The effective hole mass and band gap of crystals that contain tellurium

This table collects calculated values of effective hole mass and band gap for 6 crystals that contain tellurium. The calculations used LDA+SOC as implemented in GPAW. Before these calculations, the structures were relaxed with PBEsol. The column of mean atomic masses is taken from the formulas rather than computed.

```
crystal,structure,hole mass (mₑ),mean atomic mass (u),band gap (eV)
Mg3TeSe2,I-4m2,0.433,60,1.66
Mg3Te2S,P3m1,0.360,60,1.18
ZnBeTeSe,P3m1,0.234,70,0.83
Zn3TeSe2,I-4m2,0.138,80,0.62
GaInTe5,I-4,0.308,118,0.67
In2Te5,I4/m,0.298,124,0.65
```

As a rule, a larger effective hole mass goes with a larger band gap, though the rule need not hold for every pair. GaInTe5 and ZnBeTeSe form an exception. The effective hole mass of GaInTe5 (0.308 mₑ) is larger than that of ZnBeTeSe (0.234 mₑ). Even so, the band gap of GaInTe5 (0.67 eV) is smaller than that of ZnBeTeSe (0.83 eV). The band gap is largest for Mg3TeSe2 (1.66 eV). It is smallest for Zn3TeSe2 (0.62 eV).